Calculated change in volume per atom and density of states near the Fermi level of point defects in crystals that contain carbon

Here you find 7 point defects in crystals that contain carbon with their change in volume per atom and density of states near the Fermi level, all calculated with r2SCAN using VASP 6.6.1.

| crystal | crystal structure | defect | change in volume (%) | DOS within 0.4 eV of the Fermi level (states/eV per atom) |
|---|---|---|---|---|
| Cr2AlC | P6_3/mmc | Zn-doped, cell of 32 atoms | -0.04 | 0.757 |
| Hf2SiC | Imm2 | B-doped, cell of 32 atoms | 0.82 | 0.626 |
| GaMo2C | P6_3/mmc | 25% W | 0.03 | 0.542 |
| Hf4CN | Cmmm | 12.5% V | -3.96 | 0.423 |
| TaNbC2 | R-3m | W-doped, cell of 32 atoms | -0.47 | 0.332 |
| Ti4WC5 | R-3m | 20% N | -0.71 | 0.289 |
| Zr2TaC2N | I4/mmm | W-doped, cell of 30 atoms | -1.59 | 0.282 |

- The largest change in volume per atom in the table belongs to B-doped Hf2SiC (0.82 %), the smallest to Hf4CN with 12.5% V (-3.96 %).
- As a rule, where the density of states near the Fermi level is higher, the change in volume per atom is larger too.
- Compare Hf4CN with 12.5% V with Ti4WC5 with 20% N: with density of states near the Fermi level values of 0.423 states/eV per atom and 0.289 states/eV per atom, the density of states near the Fermi level of Hf4CN with 12.5% V is higher. Its change in volume per atom, however, is smaller, at -3.96 % against -0.71 %.